This entry records the formation energy, density, lattice parameter a and band gap of 12 crystals of space group R3. The values came from HSE06 calculations run in the unnamed plane-wave code.

```
crystal	formation energy (eV/atom)	density (g/cm³)	a (Å)	band gap (eV)
Al3Co4Si	-0.2775	6.325	6.3818	0.000
Ru8SiGe7	-0.5045	10.038	6.8161	0.619
Mg2GeSnSe6	-0.6366	5.069	6.6797	0.683
Ru4Si3Ge	-0.7506	8.857	6.6477	0.689
Li2TaNbSe6	-0.8700	5.718	6.5884	1.275
Mg2HfGeSe6	-0.9631	5.491	6.6793	0.655
TiZn2SnO6	-2.0258	5.990	5.1881	4.466
TiZn2GeO6	-2.0429	5.871	5.0432	4.389
HfZn2SnO6	-2.1054	7.550	5.3132	4.258
Mg2GeSnO6	-2.1535	5.348	5.1068	5.121
GdGa3O6	-2.2698	7.160	5.2066	4.543
LiTa2AgO6	-2.4207	8.209	5.3812	3.987
```

In most cases, a crystal with a larger band gap showed a smaller lattice parameter a. Mg2GeSnSe6 and Al3Co4Si were one exception. Although Mg2GeSnSe6 had the larger band gap (0.683 eV, against 0.000 eV for Al3Co4Si), its lattice parameter a of 6.6797 Å was larger than the 6.3818 Å of Al3Co4Si.

The mean band gap was 4.461 eV among the 6 crystals that contain oxygen and 0.653 eV among the rest. Of the crystals in the table, Mg2GeSnO6 had the largest band gap (5.121 eV) and Al3Co4Si the smallest band gap (0.000 eV).